The table collects the calculated band gap, lattice parameter b and volume per atom of 8 crystals of space group Cm that contain arsenic, obtained with optB88-vdW as implemented in SIESTA.

| crystal | band gap (eV) | b (Å) | volume per atom (Å³) |
|---|---|---|---|
| Bi3As | 0.000 | 4.43 | 33.28 |
| Mg6SbAs3 | 0.678 | 4.40 | 23.09 |
| AlGa3In2As6 | 0.000 | 4.18 | 25.88 |
| Ga3InAsP3 | 0.577 | 4.04 | 23.34 |
| Ga6AsP5 | 1.125 | 3.95 | 21.76 |
| Al6AsP5 | 1.612 | 3.95 | 21.70 |
| Al4AsN3 | 0.000 | 3.36 | 13.51 |
| B6AsP5 | 1.356 | 3.28 | 12.48 |

Crystals with a larger lattice parameter b tend to have a larger volume per atom as well. One deviation is seen for Mg6SbAs3 compared with AlGa3In2As6: the lattice parameter b is larger for Mg6SbAs3 (4.40 Å) than for AlGa3In2As6 (4.18 Å), whereas the volume per atom of Mg6SbAs3 (23.09 Å³) is smaller than that of AlGa3In2As6 (25.88 Å³). The crystals Bi3As and Mg6SbAs3 have nearly the same lattice parameter b (4.43 Å and 4.40 Å) but clearly different volumes per atom (33.28 Å³ and 23.09 Å³). Values of the lattice parameter b range from 3.28 Å for B6AsP5 to 4.43 Å for Bi3As.